For 11 crystals of space group Pnnm, the lattice parameter c and band gap were calculated with PBEsol in CP2K 2026.2 and collected in the table below. No calculation was needed for the mean atomic mass, which followed from the formula.

| crystal | mean atomic mass (u) | c (Å) | band gap (eV) |
|---|---|---|---|
| FeSb2 | 100 | 3.342 | 0.000 |
| W2C | 127 | 3.003 | 0.000 |
| WSb2 | 142 | 3.044 | 0.000 |
| RuAs2 | 84 | 2.981 | 0.482 |
| CoNiAs2 | 67 | 3.606 | 0.000 |
| NiSb2 | 101 | 3.857 | 0.000 |
| Al2O3 | 20 | 3.018 | 3.313 |
| NiSe2 | 72 | 3.647 | 0.000 |
| PdSe2 | 88 | 3.923 | 0.000 |
| OsP2 | 84 | 2.919 | 0.769 |
| PtSe2 | 118 | 3.892 | 0.000 |

The lattice parameter c was largest for PdSe2 and smallest for OsP2, with values of 3.923 Å and 2.919 Å. A larger lattice parameter c tended to go with a smaller band gap in this table. Not every pair followed it. Al2O3 had a larger lattice parameter c than RuAs2 (3.018 Å against 2.981 Å), but a band gap of 3.313 eV, which was larger than the 0.482 eV of RuAs2. The lattice parameter c did not change in one direction along the series NiSe2 3.647 Å, PdSe2 3.923 Å, PtSe2 3.892 Å, although only one element moved down its group.